Calculated formation energy, minimum direct gap and density of crystals that contain gallium

The table below lists the formation energy, minimum direct gap and density of 8 crystals that contain gallium, as calculated with AM05 in SIESTA.

| crystal | structure | formation energy (eV/atom) | minimum direct gap (eV) | density (g/cm³) |
|---|---|---|---|---|
| AlGa2N3 | R3 | -0.9639 | 2.627 | 5.16 |
| Ga2InP3 | Imm2 | -0.3224 | 1.296 | 4.34 |
| Ga2CdO4 | I-4 | -1.5680 | 1.771 | 5.18 |
| Ga2InN3 | Imm2 | -0.4491 | 0.764 | 6.39 |
| GaBP2 | P-4m2 | -0.2192 | 0.698 | 3.77 |
| AlGa3In4N8 | Pm | -0.4148 | 0.517 | 6.22 |
| Ga5AsP4 | R3m | -0.3856 | 1.315 | 4.31 |
| ScGaO3 | R3c | -2.6907 | 3.786 | 5.03 |

At the upper end of the range, ScGaO3 reaches a minimum direct gap of 3.786 eV. At the lower end stands AlGa3In4N8, with 0.517 eV. The table shows a tendency for the minimum direct gap to decrease as the formation energy increases, though not without exceptions. The comparison of Ga2InP3 with AlGa3In4N8 runs against this tendency. Although the formation energy of Ga2InP3 is higher, at -0.3224 eV/atom compared with -0.4148 eV/atom, its minimum direct gap of 1.296 eV is larger than the 0.517 eV of AlGa3In4N8. The tendency is not followed by Ga5AsP4 and Ga2InN3 either. For Ga5AsP4 the formation energy is -0.3856 eV/atom and for Ga2InN3 it is -0.4491 eV/atom, so that Ga5AsP4 has the higher formation energy. Its minimum direct gap, however, is larger: 1.315 eV for Ga5AsP4 against 0.764 eV for Ga2InN3.